### Table of net spin moments per atom for crystals of four elements

This table gives the net spin moments per atom for 15 crystals of four elements. The values come from calculations with vdW-DF, done in SIESTA. All structures had first been relaxed with PBE. The mean atomic mass is not a result of the calculations. It follows from the formula.

| crystal | structure | net moment per atom (μB) | mean atomic mass (u) |
|---|---|---|---|
| Fe2Co2NiPt | Amm2 | 1.67 | 81 |
| Sr2LaRuO6 | R-3 | 0.30 | 51 |
| Al4CdCuO8 | F-43m | 0.07 | 29 |
| FeCo2WP2 | Pmc2_1 | 0.45 | 70 |
| HfZnCu2O4 | P-3m1 | 0.00 | 54 |
| Cr2FeAuO4 | C2/m | 1.12 | 53 |
| Hf2Ta3MnSb2 | Pm | 0.12 | 150 |
| La3TiAl2O9 | P4/mmm | 0.05 | 44 |
| Ni2Au4Pd3Sb3 | P3m1 | 0.08 | 132 |
| Zr2CrCN2 | P-3m1 | 0.39 | 46 |
| CuAgGeO3 | Pmm2 | 0.00 | 49 |
| Co2Au4Pd3Sb3 | P3m1 | 0.28 | 133 |
| Fe2CoNiB4 | Pm | 0.17 | 34 |
| RbK2Mn2F7 | I4/mmm | 0.83 | 34 |
| ZrHf2Cr2N5 | I4/mmm | 0.55 | 62 |

The mean atomic mass does not follow the net spin moment per atom in any clear way in this table. If only the 4 crystals that contain iron are counted, the mean net spin moment per atom is 0.85 μB. The other crystals give a mean of 0.24 μB.